## Table of density and volume per atom for crystals of two elements

The table lists the density and volume per atom of 8 crystals of two elements, calculated with PBE-EpsX in VASP. Mean atomic mass comes from the formula, not from the calculations.

```
crystal,structure,density (g/cm³),mean atomic mass (u),volume per atom (Å³)
BAs,zinc blende,5.2,43,13.80
BN,zinc blende,3.5,12,5.84
GaP,zinc blende,4.0,50,20.72
PbTe,rock salt,7.9,167,35.28
ZnSe,zinc blende,5.1,72,23.43
PbSe,rock salt,7.9,143,29.92
GaAs,zinc blende,5.1,72,23.69
SrTe,CsCl type,5.2,108,34.16
```

Averaged over the 5 crystals that have the zinc-blende structure, the density is 4.6 g/cm³. The remaining crystals average 7.0 g/cm³. Mean atomic mass and density mostly rise together here. Compare ZnSe and BAs: the mean atomic mass is 72 u against 43 u, the density 5.1 g/cm³ against 5.2 g/cm³, so ZnSe combines a higher mean atomic mass with a density that is lower.